Fermi velocity and Poisson's ratio for a set of crystals of two elements

For 14 crystals of two elements, we calculated the Fermi velocity and Poisson's ratio with optB88-vdW, using CP2K 2026.2. The results are collected in the table below. The mean atomic mass is not a result of the calculations. It follows directly from the formula.

| crystal | structure | mean Fermi velocity (×10⁵ m/s) | Poisson's ratio | mean atomic mass (u) |
|---|---|---|---|---|
| YS | rock salt | 9.07 | 0.3010 | 60.48 |
| AuSi | NiAs type | 8.98 | 0.4278 | 112.53 |
| ReO3 | ReO3 type | 8.56 | 0.2778 | 58.55 |
| NbC | rock salt | 7.85 | 0.2296 | 52.46 |
| OsO3 | ReO3 type | 6.91 | 0.2816 | 59.56 |
| TaC | zinc blende | 6.91 | 0.3305 | 96.48 |
| TaSi | rock salt | 6.48 | 0.3003 | 104.52 |
| WMo | CsCl type | 6.37 | 0.2972 | 139.90 |
| TaAs | rock salt | 6.06 | 0.3596 | 127.94 |
| AlRu | CsCl type | 5.42 | 0.2804 | 64.03 |
| VC | rock salt | 4.50 | 0.2185 | 31.48 |
| SiSn | R-3m | 4.37 | 0.2734 | 73.40 |
| YIn | CsCl type | 4.25 | 0.3507 | 101.86 |
| RuSe2 | CdI2 type | 2.48 | 0.3442 | 86.34 |

Of all entries, AuSi has the highest Poisson's ratio (0.4278), while VC has the lowest (0.2185). As a rule, the Poisson's ratio tends to be higher where the mean atomic mass is higher. An example that does not fit is WMo, whose mean atomic mass (139.90 u) is higher than that of YIn (101.86 u), although its Poisson's ratio (0.2972) is lower than that of YIn (0.3507). The mean Poisson's ratio is 0.2595 among the 3 crystals that contain carbon and 0.3176 among all others.